**Computed outward shift of the neighbours and maximum shift of a host atom of point defects in crystals that contain germanium**

All values in the table below are results of calculations with Tersoff in LAMMPS. They give the outward shift of the neighbours and maximum shift of a host atom of 17 point defects in crystals that contain germanium.

```
crystal	crystal structure	defect	mean outward shift of neighbours (Å)	max. shift of a host atom (Å)
SiGe2	C2/m	Ge vacancy (site 3 of 4), cell of 35 atoms	-0.6	2.52
Si13Ge	R3m	Si vacancy (site 1 of 13), cell of 41 atoms	-0.5	1.15
Si7Ge3	Cm	Ge vacancy (site 3 of 3), cell of 29 atoms	-0.2	0.60
Si5Ge2	R-3m	Ge vacancy (next to 1 Ge and 3 Si), cell of 41 atoms	-0.1	0.63
Si5Ge	Imm2	Si-on-Ge antisite, cell of 30 atoms	0.0	0.04
Si2Ge	Cm	Si-on-Ge antisite (site 3 of 3), cell of 36 atoms	0.0	0.03
SiGe	wurtzite	Si-on-Ge antisite, cell of 36 atoms	0.0	0.04
Si4Ge3	R3m	Si-on-Ge antisite (site 3 of 6), cell of 42 atoms	0.0	0.04
Si4Ge	R3m	Si-on-Ge antisite (site 2 of 2), cell of 40 atoms	0.0	0.04
Ge	P6_3/mmc	Ge vacancy, cell of 35 atoms	0.1	0.11
Si7Ge	R3m	Si vacancy (site 1 of 7), cell of 31 atoms	0.1	0.23
SiGe5	Imm2	Ge vacancy (next to 3 Ge and 1 Si), cell of 29 atoms	0.1	0.18
SiGe11	Cm	Ge vacancy (site 3 of 11), cell of 23 atoms	0.1	0.17
Si3Ge7	Imm2	Ge vacancy (site 3 of 4), cell of 29 atoms	0.1	0.19
Si3Ge	P3m1	Si vacancy (next to 3 Ge and 1 Si), cell of 35 atoms	0.1	0.24
Si9Ge5	Cm	Si vacancy (site 6 of 9), cell of 27 atoms	0.2	0.21
Si9Ge	I-4	Si vacancy (site 2 of 3), cell of 39 atoms	0.2	0.24
```

For the crystals in the table, the outward shift of the neighbours does not follow the maximum shift of a host atom in any evident way. The maximum shift of a host atom ranges from 0.03 Å for the Si-on-Ge antisite in Si2Ge to 2.52 Å for the Ge vacancy in SiGe2.